We ran PBE in VASP on 9 crystals that contain scandium. What came out is the density and maximum zone-centre phonon frequency without LO shift you see in the table.

```
crystal	structure	density (g/cm³)	max. phonon at Γ, no LO shift (cm⁻¹)
YScN2	P4/mmm	5.1	512.2
ScInN2	C2/m	6.3	568.8
ScAl7N8	Pm	3.2	791.8
Sc4InN5	I4/m	5.1	534.4
ScBO3	Pmmn	3.2	1416.0
YSc2N3	P-3m1	4.9	602.9
Sc2AlInO6	R3	4.8	638.9
Li2ScAlO4	P-3m1	2.7	925.8
LaScAl2O6	Imm2	5.3	723.3
```

The density runs from 2.7 g/cm³ for Li2ScAlO4 up to 6.3 g/cm³ for ScInN2. Now compare the maximum zone-centre phonon frequency without LO shift with the density. A higher maximum zone-centre phonon frequency without LO shift mostly comes with a lower density. Here's an exception. The maximum zone-centre phonon frequency without LO shift of ScInN2, 568.8 cm⁻¹, is higher than the 512.2 cm⁻¹ of YScN2. Even so, the density of ScInN2 is higher: 6.3 g/cm³, where YScN2 has 5.1 g/cm³. Mean density: 5.4 g/cm³ for the 3 crystals that contain indium, 4.1 g/cm³ for the others.